**Table of minimum direct gap, ionisation energy and electron affinity for films that contain antimony**

I computed the minimum direct gap, ionisation energy and electron affinity of 6 films that contain antimony at the PBE+D3(BJ) level with SIESTA 5.4.2, and the table below summarizes the values.

```
crystal          crystal structure    film  minimum direct gap (eV)  ionisation energy (eV)  electron affinity (eV)
Ba2AgSb(110)               Heusler  14.8 Å                      0.5                   2.357                    2.15
AlInBiSb(11-20)                R3m   4.6 Å                      1.3                   4.486                    3.45
Ba2LaSbO6(010)                C2/m  12.1 Å                      2.3                   4.604                    2.29
GaInSb2(11-20)                P3m1   6.7 Å                      1.0                   4.753                    4.14
MgSiSb2(010)                Pna2_1   9.0 Å                      0.9                   4.787                    3.98
AlGaSbAs(11-20)               P3m1   4.2 Å                      1.7                   5.249                    3.60
```

In general, the electron affinity is larger where the ionisation energy is higher, though not in every case. The tendency does not hold for AlGaSbAs(11-20) and GaInSb2(11-20). The ionisation energy of AlGaSbAs(11-20) is higher (5.249 eV, against 4.753 eV for GaInSb2(11-20)). Its electron affinity is smaller (3.60 eV, against 4.14 eV). AlGaSbAs(11-20) has the highest ionisation energy in the table, at 5.249 eV, while the lowest ionisation energy, 2.357 eV, belongs to Ba2AgSb(110).